For 18 crystals of space group Im-3m, we calculated the densities with PBE, using SIESTA. The results are collected in the following table. Unlike the other columns, the mean atomic mass is simply worked out from the formula. With PBE, calculated volumes usually come out slightly too large, so the densities are slightly too low.

| crystal | density (g/cm³) | mean atomic mass (u) |
|---|---|---|
| Li7Mg | 0.8 | 9.11 |
| Li3Mg5 | 1.4 | 17.79 |
| LiMg7 | 1.7 | 22.13 |
| Sr3Ca4La | 2.7 | 70.26 |
| YAl3F12 | 2.9 | 24.86 |
| Cs4ICl3 | 4.1 | 95.61 |
| Li4TiNb3 | 4.8 | 44.29 |
| Ti7Nb | 5.1 | 53.50 |
| Mg3ScAg4 | 5.9 | 68.67 |
| CrGa4 | 6.0 | 66.18 |
| MnZn4 | 6.0 | 63.29 |
| Fe4Co3Ni | 8.2 | 57.36 |
| NbAg7 | 9.8 | 106.00 |
| Al4RhIr3 | 11.9 | 98.44 |
| Ta7Nb | 15.4 | 169.94 |
| TiW7 | 17.2 | 166.84 |
| TaAu7 | 18.1 | 194.97 |
| TaW7 | 18.6 | 183.48 |

TaW7 has the highest density of all entries (18.6 g/cm³), while Li7Mg has the lowest (0.8 g/cm³). In most cases, the crystal with the higher mean atomic mass also has the higher density. This does not hold for Cs4ICl3 and Fe4Co3Ni. The mean atomic mass of Cs4ICl3 is higher (95.61 u against 57.36 u), but its density of 4.1 g/cm³ is lower than the 8.2 g/cm³ of Fe4Co3Ni. More room per atom makes Cs4ICl3 the less dense of the two. Its volume per atom is 38.788 Å³, while that of Fe4Co3Ni is 11.639 Å³, and this more than offsets the heavier atoms of Cs4ICl3. The mean density is 17.4 g/cm³ for the 3 crystals that contain tantalum and 5.9 g/cm³ for all others.